### Shortest interatomic distance, density and c/a ratio of crystals with the hcp structure

We worked through 16 crystals with the hcp structure in the unnamed plane-wave code, computing the shortest interatomic distance, density and c/a ratio of each with PBE, and the results went into the table below.

```json
[
  {"crystal": "Os", "shortest distance (Å)": 2.692, "density (g/cm³)": 22.1, "c/a": 1.58},
  {"crystal": "Re", "shortest distance (Å)": 2.755, "density (g/cm³)": 20.7, "c/a": 1.61},
  {"crystal": "Ru", "shortest distance (Å)": 2.661, "density (g/cm³)": 12.2, "c/a": 1.58},
  {"crystal": "Lu", "shortest distance (Å)": 3.407, "density (g/cm³)": 10.0, "c/a": 1.56},
  {"crystal": "Co", "shortest distance (Å)": 2.479, "density (g/cm³)": 9.0, "c/a": 1.62},
  {"crystal": "Cd", "shortest distance (Å)": 3.016, "density (g/cm³)": 8.1, "c/a": 1.93},
  {"crystal": "Tb", "shortest distance (Å)": 3.561, "density (g/cm³)": 8.1, "c/a": 1.60},
  {"crystal": "Tm", "shortest distance (Å)": 3.673, "density (g/cm³)": 8.1, "c/a": 1.63},
  {"crystal": "Ho", "shortest distance (Å)": 3.642, "density (g/cm³)": 7.9, "c/a": 1.61},
  {"crystal": "Gd", "shortest distance (Å)": 3.606, "density (g/cm³)": 7.8, "c/a": 1.60},
  {"crystal": "Zr", "shortest distance (Å)": 3.191, "density (g/cm³)": 6.5, "c/a": 1.60},
  {"crystal": "Ti", "shortest distance (Å)": 2.880, "density (g/cm³)": 4.6, "c/a": 1.58},
  {"crystal": "Y", "shortest distance (Å)": 3.547, "density (g/cm³)": 4.5, "c/a": 1.55},
  {"crystal": "Sc", "shortest distance (Å)": 3.216, "density (g/cm³)": 3.0, "c/a": 1.56},
  {"crystal": "Be", "shortest distance (Å)": 2.210, "density (g/cm³)": 1.9, "c/a": 1.57},
  {"crystal": "Mg", "shortest distance (Å)": 3.187, "density (g/cm³)": 1.8, "c/a": 1.64}
]
```

We looked for a link between density and shortest interatomic distance and, for these crystals, did not find a clear one. Looking down the shortest interatomic distance column, Tm came out on top with 3.673 Å, while Be was at the other end with 2.210 Å.